For 10 films with (001) faces that contain iron, the mean nearest-neighbour distance and surface energy given here were obtained from calculations with PET-OMat-S, performed in UPET 0.3.1.

```
crystal	crystal structure	film	mean nearest-neighbour distance (Å)	surface energy (J/m²)
Mn2Fe3(001)	Immm	18.8 Å	2.4565	2.7
Fe(001)	bcc	9.8 Å	2.4536	2.7
CrFe2(001)	Fmmm	17.8 Å	2.4352	2.6
Fe2Co(001)	Fmmm	17.8 Å	2.4376	2.5
FeCo5(001)	P2/m	6.0 Å	2.4713	2.1
MnFe2Ni3(001)	P2/m	6.1 Å	2.4828	2.1
FeSi(001)	P2_13	4.5 Å	2.2741	1.9
Ga3Fe(001)	P4_2/mnm	6.6 Å	2.4199	1.5
FePtSi2(001)	P2_1	9.4 Å	2.3078	1.4
FeAsS(001)	P2_1/c	7.9 Å	2.2028	1.0
```

The largest mean nearest-neighbour distance in the table belongs to MnFe2Ni3(001), with 2.4828 Å. The smallest mean nearest-neighbour distance is that of FeAsS(001), with 2.2028 Å. In general, the surface energy tends to be higher where the mean nearest-neighbour distance is larger. A counterexample is provided by MnFe2Ni3(001) and Fe(001). With a mean nearest-neighbour distance of 2.4828 Å, MnFe2Ni3(001) exceeds the 2.4536 Å of Fe(001) in this respect, yet its surface energy is lower: 2.1 J/m², as opposed to 2.7 J/m² for Fe(001).